# Formation energies for a set of crystals that contain antimony

For 6 crystals that contain antimony, the formation energies were calculated with PBEsol using GPAW 26.7.0 and are given below. The column of mean atomic mass is taken from the formulae and does not depend on the calculations. Whether each of these crystals can actually be made is not established by such calculations. Some of them are known only on paper.

| crystal | structure | formation energy (eV/atom) | mean atomic mass (u) |
|---|---|---|---|
| Al2CdSnSb4 | Cm | -0.0412 | 97 |
| SrHfZn4Sb4 | P2/m | -0.2159 | 101 |
| Al5Sb2As3 | Cm | -0.2891 | 60 |
| Li4In2SbAs | Pmma | -0.3523 | 57 |
| TaBiSb2O10 | Amm2 | -1.4076 | 57 |
| TaNb2SbO10 | P4mm | -2.2486 | 46 |

Among the crystals listed, Al2CdSnSb4 has the highest formation energy, at -0.0412 eV/atom, and TaNb2SbO10 the lowest, at -2.2486 eV/atom. Crystals with a higher formation energy tend to have a higher mean atomic mass as well. An exception is formed by Al2CdSnSb4 and SrHfZn4Sb4: Al2CdSnSb4 has the higher formation energy (-0.0412 eV/atom against -0.2159 eV/atom), yet its mean atomic mass is lower (97 u against 101 u).